Calculations with LDA in SIESTA 5.4.2 supply the formation energy and maximum atomic spin moment of 6 crystals of space group I4/m, which the following table sets side by side. Unlike the other columns, the mean atomic mass needs no calculation beyond the formula itself.

```
crystal    formation energy (eV/atom)  mean atomic mass (u)  max. spin moment of an atom (μB)
Ag4Ru                          0.4382                106.51                              0.77
CoAg4                          0.3055                 98.08                              1.65
AlRuBi2O6                     -1.8438                 64.20                              0.62
AlFeBi2O6                     -1.9811                 59.68                              0.86
MnAlBi2O6                     -2.0726                 59.59                              3.29
Sr2RuSnO6                     -2.4077                 49.10                              1.31
```

Sorting by mean atomic mass and sorting by formation energy give one and the same order here.